### Calculated mean nearest-neighbour distance and minimum direct gap of sheets that contain silicon

For 9 sheets that contain silicon, the mean nearest-neighbour distance and minimum direct gap were calculated with r2SCAN+D3(BJ), using the unnamed code, and are collected in the table that follows.

| crystal | form | mean nearest-neighbour distance (Å) | minimum direct gap (eV) |
|---|---|---|---|
| SiS | single layer | 2.1505 | 0.497 |
| SiSbTe3 | 2 layers | 2.5913 | 1.252 |
| YSiTe3 | 3 layers | 2.5920 | 1.301 |
| SiSeS | 3 layers | 2.3678 | 1.307 |
| ScSiSe3 | single layer | 2.3674 | 1.653 |
| SiTe2 | single layer | 2.5143 | 1.740 |
| SiBiTe3 | single layer | 2.6051 | 2.019 |
| SiS2 | turned 180°, S over S | 2.3016 | 2.333 |
| Al2Si4O11 | single layer | 1.6278 | 5.166 |

No consistent connection between the minimum direct gap and the mean nearest-neighbour distance can be discerned in these data. Of the crystals in the table, Al2Si4O11 has the largest minimum direct gap, at 5.166 eV, and SiS the smallest, at 0.497 eV.